Degree of spin polarisation near the Fermi level and maximum atomic spin moment for crystals of three elements

The following table contains calculated degree of spin polarisation near the Fermi level and maximum atomic spin moment for 12 crystals of three elements. All calculations used MS2 and were run in VASP. Structural relaxation had been carried out with PBEsol before the present calculations.

\begin{tabular}{lrrr}
\hline
crystal & structure & degree of spin polarisation (\%) & max. spin moment of an atom (μB) \\
\hline
NiGe3S4 & Pmmm & 34.6 & 1.293 \\
ZrCrN2 & P-6m2 & 13.6 & 2.874 \\
Co2RhMo & P3m1 & 37.0 & 1.885 \\
Fe2Co3Ni3 & P-4m2 & 42.2 & 2.882 \\
Co3Ni3Cu2 & P-4m2 & 53.6 & 1.895 \\
MnCuPd2 & Heusler & 1.5 & 3.996 \\
V2Cu3Ir3 & P-4m2 & 63.0 & 1.243 \\
NbCr4C5 & R-3m & 34.0 & 2.003 \\
Mn2NCl & P3m1 & 19.8 & 3.300 \\
MnPd2As & Heusler & 5.5 & 4.025 \\
Co3Au3Sn2 & P-6m2 & 39.1 & 1.676 \\
MnPd2Sb & Heusler & 8.0 & 4.075 \\
\hline
\end{tabular}

The maximum atomic spin moment ranges from 1.243 μB for V2Cu3Ir3 to 4.075 μB for MnPd2Sb. In most cases, a crystal whose degree of spin polarisation near the Fermi level is higher has a maximum atomic spin moment that is smaller.

A comparison of Fe2Co3Ni3 and NiGe3S4 runs against this tendency. Fe2Co3Ni3 has the higher degree of spin polarisation near the Fermi level of the two (42.2 % against 34.6 %), while its maximum atomic spin moment (2.882 μB) is larger than that of NiGe3S4 (1.293 μB). The 3 crystals that contain palladium have a mean maximum atomic spin moment of 4.032 μB, compared with 2.117 μB for the remainder.